Calculations with MACE-MPA-0 in MACE have given us the volume per atom and longitudinal speed of sound of 11 crystals of space group Fmm2 that contain silicon, which are set out in the table below.

| crystal | volume per atom (Å³) | longitudinal speed of sound (km/s) |
|---|---|---|
| SiSnSe4 | 33.87 | 2.7 |
| SiSnS4 | 29.84 | 3.3 |
| Zr3MoSi2 | 17.83 | 6.0 |
| Ta3MoSi2 | 15.51 | 5.7 |
| Ta3Si4Ge2 | 15.17 | 5.6 |
| W3SiGe5 | 15.13 | 5.6 |
| Ti3MoSi2 | 15.02 | 7.6 |
| WSiGe | 14.37 | 6.3 |
| W3Si4Ge2 | 14.06 | 6.7 |
| W5Si7Ge3 | 14.01 | 6.8 |
| V3MoSi2 | 13.35 | 6.9 |

The highest longitudinal speed of sound in the table belongs to Ti3MoSi2 (7.6 km/s), and the lowest to SiSnSe4 (2.7 km/s). The table suggests that a larger volume per atom goes, more often than not, with a lower longitudinal speed of sound.

Against this trend, Zr3MoSi2 combines a larger volume per atom than W3SiGe5 (17.83 Å³ versus 15.13 Å³) with a longitudinal speed of sound that is higher (6.0 km/s versus 5.6 km/s). Ta3Si4Ge2 and Ti3MoSi2 have almost the same volume per atom (15.17 Å³ and 15.02 Å³), yet their longitudinal speed of sound differs clearly, at 5.6 km/s and 7.6 km/s.